### Surface energy, density of states near the Fermi level and work function across films with (110) faces

For 8 films with (110) faces we have calculated the surface energy, density of states near the Fermi level and work function with r2SCAN, and the runs were done in VASP. The results are tabulated below.

| crystal | crystal structure | film | surface energy (J/m²) | DOS within 0.2 eV of the Fermi level (states/eV per atom) | work function (eV) |
|---|---|---|---|---|---|
| WMo2(110) | I4/mmm | 6.7 Å | 3.3 | 0.900 | 4.8 |
| NiCu2Ag(110) | P4mm | 5.7 Å | 1.6 | 0.646 | 4.7 |
| ZrTiNbN3(110) | I4mm | 6.6 Å | 1.4 | 0.401 | 2.4 |
| AuSn(110) | CsCl type | 12.3 Å | 0.4 | 0.397 | 4.3 |
| TiTaSi2Ge2(110) | F222 | 6.3 Å | 1.7 | 0.469 | 4.7 |
| CdO(110) | rock salt | 6.6 Å | 1.5 | 0.149 | 5.1 |
| WSi2(110) | I4/mmm | 6.8 Å | 2.4 | 0.691 | 4.3 |
| GaFe(110) | CsCl type | 8.1 Å | 0.7 | 0.555 | 4.6 |

On the whole, crystals with a higher density of states near the Fermi level also have a higher surface energy. The tendency is not without exceptions. Compare GaFe(110) and CdO(110). Although GaFe(110) has the higher density of states near the Fermi level (0.555 states/eV per atom, with 0.149 states/eV per atom for CdO(110)), its surface energy is lower, at 0.7 J/m² against 1.5 J/m². The surface energy is highest for WMo2(110) (3.3 J/m²) and lowest for AuSn(110) (0.4 J/m²).